I used FLEUR MaX-R8.1 with PBE to calculate the band gaps of 7 crystals that contain scandium, and the table lists the results. I took the structures from an earlier relaxation with LDA. The mean atomic mass follows directly from the formula and does not depend on the calculations.

| crystal | band gap (eV) | mean atomic mass (u) |
|---|---|---|
| ScAlO3 (R-3) | 4.6 | 24 |
| ScInO3 (R-3) | 3.5 | 42 |
| YSc4InN6 (Cmmm) | 0.3 | 39 |
| Sc5GaN6 (P-3m1) | 0.2 | 32 |
| ScN (rock salt) | 0.0 | 29 |
| YSc (WC type) | 0.0 | 67 |
| YSc5N6 (P-3m1) | 0.0 | 33 |

I find no clear connection between the mean atomic mass and the band gap of these crystals.